Calculations with vdW-DF-cx in SIESTA 5.4.2 gave the mean nearest-neighbour distance, density of states near the Fermi level and Fermi velocity shown below for 11 crystals with the Heusler structure.

| crystal | mean nearest-neighbour distance (Å) | DOS within 0.2 eV of the Fermi level (states/eV per atom) | mean Fermi velocity (×10⁵ m/s) |
|---|---|---|---|
| LiLuCu2 | 2.76 | 0.67 | 5.4 |
| LiNi2Sn | 2.59 | 0.64 | 5.1 |
| TiMnCo2 | 2.50 | 0.49 | 2.8 |
| LiGa2Rh | 2.62 | 0.40 | 7.9 |
| InAuPd2 | 2.79 | 0.38 | 9.2 |
| Li2CuAs | 2.60 | 0.30 | 5.6 |
| AuHgPd2 | 2.79 | 0.28 | 7.9 |
| TiFe2Sn | 2.60 | 0.27 | 1.5 |
| Li2AgAu | 2.69 | 0.26 | 10.0 |
| Cd2AgAu | 2.88 | 0.24 | 14.9 |
| Zn2AgAu | 2.71 | 0.23 | 14.7 |

The mean nearest-neighbour distance is largest for Cd2AgAu, at 2.88 Å, and smallest for TiMnCo2, at 2.50 Å. Sorting by Fermi velocity shows a tendency: a higher Fermi velocity is usually paired with a larger mean nearest-neighbour distance. LiGa2Rh departs from the tendency relative to LiLuCu2: a higher Fermi velocity (7.9 ×10⁵ m/s against 5.4 ×10⁵ m/s) with a smaller mean nearest-neighbour distance (2.62 Å against 2.76 Å). The comparison of Li2AgAu with AuHgPd2 gives another exception. The values of Fermi velocity are 10.0 ×10⁵ m/s for Li2AgAu and 7.9 ×10⁵ m/s for AuHgPd2, and those of mean nearest-neighbour distance are 2.69 Å and 2.79 Å. The Fermi velocity of Li2AgAu is thus higher, while its mean nearest-neighbour distance is smaller.